Table entries give the formation energy and lattice parameter a for 10 crystals of space group P-4m2 that contain phosphorus. These values come from SevenNet-l3i5 calculations carried out in SevenNet 0.13.0. Unlike the other columns, the mean atomic mass comes from the formula alone.

```
crystal     formation energy (eV/atom)   a (Å)  mean atomic mass (u)
CdSiP2                          -0.178  3.8165                  50.6
Ga4AsP3                         -0.399  3.9293                  55.8
Hf4Ni3P8                        -0.924  3.5785                  75.9
In4AsP3                         -0.227  4.2451                  78.4
Nb4Ni3P8                        -0.781  3.5085                  53.0
Ga4BiP3                         -0.260  4.0021                  72.6
CdGeP2                          -0.068  3.9218                  61.7
NaIn3P2Te2                      -0.410  4.3433                  85.6
Zn3Sn2PbP6                      -0.140  4.0918                  68.9
AlGa3As2P2                      -0.440  3.9700                  56.0
```

The lattice parameter a ranges from 3.5085 Å for Nb4Ni3P8 to 4.3433 Å for NaIn3P2Te2. In general, the lattice parameter a rises with the mean atomic mass, though not in every case. Hf4Ni3P8 and AlGa3As2P2 run against this tendency. Hf4Ni3P8 has the higher mean atomic mass (75.9 u against 56.0 u), yet its lattice parameter a is smaller (3.5785 Å against 3.9700 Å).